The table lists the lattice parameter c and density of 8 crystals of space group P3, calculated with SevenNet-l3i5+D3(BJ) in SevenNet. The mean atomic mass in the table is not a calculated result but follows directly from the formula.

| crystal | c (Å) | mean atomic mass (u) | density (g/cm³) |
|---|---|---|---|
| Li6Si2SnF18 | 4.592 | 20.68 | 3.27 |
| Li6SiSn2F18 | 4.618 | 24.04 | 3.61 |
| K4TaSbO6 | 6.470 | 46.26 | 4.50 |
| ZnI2O6 | 4.781 | 46.13 | 5.34 |
| ScGaIn4N6 | 5.610 | 54.83 | 6.18 |
| AlGaIn4N6 | 5.564 | 53.34 | 6.32 |
| YGaIn4N6 | 5.638 | 58.50 | 6.36 |
| GaIn4BN6 | 5.436 | 51.99 | 6.63 |

The density and the mean atomic mass tend to rise together: a higher density usually goes with a higher mean atomic mass. The tendency does not hold for GaIn4BN6 and ScGaIn4N6. Although the density of GaIn4BN6 is higher (6.63 g/cm³ against 6.18 g/cm³), its mean atomic mass is lower (51.99 u against 54.83 u). The atoms of ScGaIn4N6 take up more room than those of GaIn4BN6, at 14.72 Å³ against 13.02 Å³. This is why ScGaIn4N6 is the less dense of the two, even though its atoms are heavier. The 4 crystals that contain indium have a mean density of 6.37 g/cm³, while the others have one of 4.18 g/cm³. The highest density belongs to GaIn4BN6, at 6.63 g/cm³, while Li6Si2SnF18 has the lowest, at 3.27 g/cm³. Calculations of this kind cannot tell whether every crystal in this list can actually be made. Some are known only on paper.